### Crystals of space group P3m1: calculated densities of states near the Fermi level

For 9 crystals of space group P3m1 we calculated the densities of states near the Fermi level with PBEsol, using GPAW, and the results are collected in the table below. The geometries used here come from earlier relaxations with rev-vdW-DF2. The mean atomic mass listed in the table is taken from the formula rather than from the calculations.

| crystal | mean atomic mass (u) | DOS within 0.2 eV of the Fermi level (states/eV per atom) |
|---|---|---|
| SiSn4C3 | 67.4 | 0.32 |
| SiGe4C3 | 44.3 | 0.22 |
| SiPb4C3 | 111.6 | 0.30 |
| Ge3Sn2C3 | 61.4 | 0.31 |
| Hg2SnTeSe2 | 134.2 | 0.26 |
| WPbSeS3 | 94.4 | 0.66 |
| Cd2SnTeSe2 | 104.8 | 0.14 |
| Si3Sn2Pb2C3 | 77.2 | 0.32 |
| NbWSe3S | 91.0 | 0.49 |

The density of states near the Fermi level is highest for WPbSeS3 (0.66 states/eV per atom) and lowest for Cd2SnTeSe2 (0.14 states/eV per atom). Sorting the crystals by mean atomic mass gives no clear ordering of the density of states near the Fermi level. For the 5 crystals that contain tin, the mean density of states near the Fermi level comes to 0.27 states/eV per atom, and for the rest it comes to 0.42 states/eV per atom.